**Table of degrees of spin polarisation near the Fermi level for crystals that contain germanium**

This table covers 14 crystals that contain germanium. Its columns give the degrees of spin polarisation near the Fermi level. The numbers come from PBE calculations run in VASP. Keep in mind how the structures were prepared. They were relaxed earlier with PBEsol. The average atomic mass is given for reference. It follows from the formula of each crystal.

| crystal | mean atomic mass (u) | degree of spin polarisation (%) |
|---|---|---|
| Fe2Co4GePb (P4/mmm) | 78.41 | 34.6 |
| Fe3Ge (Cu3Au type) | 60.04 | 63.1 |
| CoPd2RuGe2 (P-6m2) | 86.35 | 12.8 |
| CrCd2Ge2 (Imm2) | 84.42 | 19.2 |
| VGe3 (Pm-3n) | 67.21 | 34.7 |
| Ru4GeSn (P-6m2) | 99.27 | 32.8 |
| TaFeGe2O6 (P4/mmm) | 47.80 | 74.4 |
| FeGe (P2_13) | 64.24 | 70.7 |
| Co5PdSiGe2 (Amm2) | 63.83 | 45.8 |
| Co3Ge2 (P-6m2) | 64.41 | 26.5 |
| CrHg2Ge2 (Imm2) | 119.69 | 20.7 |
| Co5Si3Ge2 (P4/mmm) | 52.42 | 26.7 |
| Zn2CrGe2 (Imm2) | 65.60 | 26.9 |
| TaMnGe4 (C2/m) | 87.73 | 10.6 |

Now compare the mean atomic mass with the degree of spin polarisation near the Fermi level. Crystals with a higher mean atomic mass mostly have a lower degree of spin polarisation near the Fermi level. This is a tendency, not a strict rule. Be careful with this trend. For VGe3, the mean atomic mass is 67.21 u and the degree of spin polarisation near the Fermi level is 34.7 %. For Co5Si3Ge2, the mean atomic mass is 52.42 u and the degree of spin polarisation near the Fermi level is 26.7 %. Here the higher mean atomic mass comes with a degree of spin polarisation near the Fermi level that is higher.

Here is one more case that does not follow the tendency. It concerns Fe2Co4GePb and Co3Ge2. Fe2Co4GePb has a higher mean atomic mass than Co3Ge2 (78.41 u and 64.41 u). But Fe2Co4GePb has a higher degree of spin polarisation near the Fermi level (34.6 % and 26.5 %). A similar mean atomic mass does not mean a similar degree of spin polarisation near the Fermi level. FeGe has 64.24 u and Co3Ge2 has 64.41 u. Yet their degree of spin polarisation near the Fermi level values are 70.7 % and 26.5 %.